### Calculated maximum atomic spin moments of crystals that contain vanadium

For 18 crystals that contain vanadium, the table gives maximum atomic spin moments as calculated with PBEsol in VASP. Unlike the other columns, the mean atomic mass comes from the formula, not from the calculations.

| crystal | structure | mean atomic mass (u) | max. spin moment of an atom (μB) |
|---|---|---|---|
| Cs4VGaAs4 | I222 | 95.2 | 0.11 |
| V2CoNiSi2 | R3m | 45.9 | 0.48 |
| VGeO4 | Cmmm | 31.3 | 0.92 |
| V2SnPbH2 | Pmm2 | 71.6 | 0.92 |
| TiVO4 | Pmc2_1 | 27.1 | 0.96 |
| TiV3O8 | Immm | 27.4 | 0.99 |
| Zr2HfVO8 | P-4m2 | 45.0 | 1.05 |
| V2Al3As3 | R32 | 50.9 | 1.06 |
| NaVS2 | C2/m | 34.5 | 1.51 |
| V2Zn5Al | C222 | 57.0 | 1.78 |
| NaVSeO | Pmm2 | 42.2 | 1.82 |
| Mg2VFeO6 | P4/mmm | 25.1 | 2.19 |
| HfVF6 | Fm-3m | 42.9 | 2.61 |
| VMn3Ag2O8 | R-3m | 40.0 | 2.78 |
| VFeNi6 | Cmmm | 57.4 | 2.99 |
| V2FeCoNi6Pd6 | I-42m | 75.5 | 3.10 |
| La2VMnS6 | Fm-3m | 57.6 | 3.10 |
| VFeNi3Pd3 | P-4m2 | 75.3 | 3.11 |

Comparing the mean atomic mass with the maximum atomic spin moment row by row gives no clear pattern. A mean maximum atomic spin moment of 2.85 μB belongs to the 4 crystals that contain iron. For the remaining crystals it is 1.44 μB. The maximum atomic spin moment is largest for VFeNi3Pd3 (3.11 μB) and smallest for Cs4VGaAs4 (0.11 μB). For V2Zn5Al and VFeNi6, similar values of mean atomic mass, 57.0 u and 57.4 u, come with distinct values of maximum atomic spin moment, 1.78 μB and 2.99 μB. As with any calculation of this kind, there is no indication of whether all these crystals can be made. Some exist only on paper.